The table below covers 14 crystals of four elements. The maximum zone-centre phonon frequency without LO shift and Poisson's ratio in it were calculated with PET-OMat-S, using UPET.

| crystal | max. phonon at Γ, no LO shift (cm⁻¹) | Poisson's ratio |
|---|---|---|
| CdSiTeC (R3m) | 863.2 | 0.3341 |
| TiTa2CN2 (P-3m1) | 631.4 | 0.3032 |
| In4SbAs2P (Cm) | 283.4 | 0.2849 |
| Fe2NiPdB2 (Cm) | 519.2 | 0.3214 |
| YSc2InN4 (P1) | 586.1 | 0.2296 |
| ZrTi6CrC4 (P-6m2) | 658.2 | 0.3674 |
| ScTi2BiO6 (R3) | 518.9 | 0.3475 |
| HfTi2TaN4 (P2/m) | 548.3 | 0.2848 |
| Cd4SnSe3S2 (R-3m) | 208.1 | 0.3083 |
| Nb3AlRhMo3 (Pmm2) | 328.5 | 0.3035 |
| LiNbTeO6 (R3) | 842.2 | 0.1835 |
| TaCoRhIr (Pmmm) | 217.3 | 0.2494 |
| CoPtRuSi6 (P3m1) | 362.2 | 0.3841 |
| AlGa2AsN2 (Imm2) | 630.4 | 0.2571 |

So here the Poisson's ratio doesn't follow the maximum zone-centre phonon frequency without LO shift in any obvious way. Take the 3 crystals that contain carbon. Their mean maximum zone-centre phonon frequency without LO shift is 717.6 cm⁻¹. For the remaining crystals it's 458.6 cm⁻¹. For maximum zone-centre phonon frequency without LO shift, the two ends are CdSiTeC at 863.2 cm⁻¹ and Cd4SnSe3S2 at 208.1 cm⁻¹.